Calculated mean nearest-neighbour distance and density for crystals that contain silicon

Using the unnamed code at the PBEsol level, we computed the mean nearest-neighbour distance and density of 10 crystals that contain silicon. The table collects these results. The column with the mean atomic mass comes straight from the formula, not from the calculations.

```
crystal     structure  mean nearest-neighbour distance (Å)  mean atomic mass (u)  density (g/cm³)
Si7C             Pmm2                               2.1311                 26.08            2.528
Si7Sn             R3m                               2.3731                 39.41            3.029
SiC          wurtzite                               1.8833                 20.05            3.220
SrSi2            R-3m                               2.6964                 47.93            3.282
Si9Ge2Sn         P31m                               2.3843                 43.06            3.337
Si2Ge3Pb           Cm                               2.4443                 80.21            5.492
MgCo6Si5Ge      P-6m2                               2.3437                 45.46            6.421
WSiGe2O8         Cmm2                               1.8524                 40.43            6.936
TiWSi2          P-6m2                               2.5768                 71.97            8.205
Ni2AgSi       Heusler                               2.5090                 63.34            8.650
```

Crystals with a higher mean atomic mass mostly have a higher density as well, although this is a tendency rather than a strict rule. Compare SrSi2 with WSiGe2O8. Although SrSi2 has the higher mean atomic mass of the two (47.93 u against 40.43 u), its density of 3.282 g/cm³ is lower than the 6.936 g/cm³ of WSiGe2O8. The lower density of SrSi2 comes from how much space its atoms occupy. Its volume per atom is 24.251 Å³, compared with 9.680 Å³ for WSiGe2O8, and this outweighs its heavier atoms. Because density is mean atomic mass over volume per atom, nothing more is needed to explain the result. A second exception is Si2Ge3Pb compared with Ni2AgSi: the mean atomic mass of Si2Ge3Pb is higher (80.21 u against 63.34 u), yet its density is lower (5.492 g/cm³ against 8.650 g/cm³). Although Si2Ge3Pb has the heavier atoms, it is less dense than Ni2AgSi. This is entirely due to the volume per atom, which is 24.252 Å³ for Si2Ge3Pb and 12.158 Å³ for Ni2AgSi. Density is mean atomic mass over volume per atom, so the extra room more than offsets the extra mass. The density is highest for Ni2AgSi, at 8.650 g/cm³, and lowest for Si7C, at 2.528 g/cm³.